For 12 crystals that contain tungsten, the densities of states near the Fermi level were computed at the rev-vdW-DF2 level with VASP. The results are collected in the table. Structural relaxation was carried out in advance with PBEsol. Unlike the other values, the mean atomic mass follows from the chemical formula.

```
crystal	mean atomic mass (u)	DOS within 0.2 eV of the Fermi level (states/eV per atom)
NbAl6W (C2/m)	55	0.4
Nb7W (I4/mmm)	104	1.3
Al4Ni2W3 (C222)	86	0.7
Ti4WC5 (R-3m)	44	0.2
TaW3 (Cmmm)	183	0.4
WB4 (Immm)	45	0.1
ZrW2 (cubic Laves)	153	0.5
CrWSi4 (C2/m)	58	0.1
WMoB8 (C2/m)	37	0.1
NbWSi3Ge (Amm2)	72	0.3
Ti2W3 (C2/m)	129	1.1
HfWS4 (P-4m2)	82	0.7
```

Crystals with a higher mean atomic mass tend to have a higher density of states near the Fermi level as well. Against this trend, the density of states near the Fermi level of TaW3 (0.4 states/eV per atom) is lower than that of Nb7W (1.3 states/eV per atom), even though the mean atomic mass of TaW3 (183 u) is higher than that of Nb7W (104 u). A further exception is given by CrWSi4 and Ti4WC5. The mean atomic mass of CrWSi4 (58 u) is higher than that of Ti4WC5 (44 u), yet the density of states near the Fermi level of CrWSi4 (0.1 states/eV per atom) is lower than that of Ti4WC5 (0.2 states/eV per atom).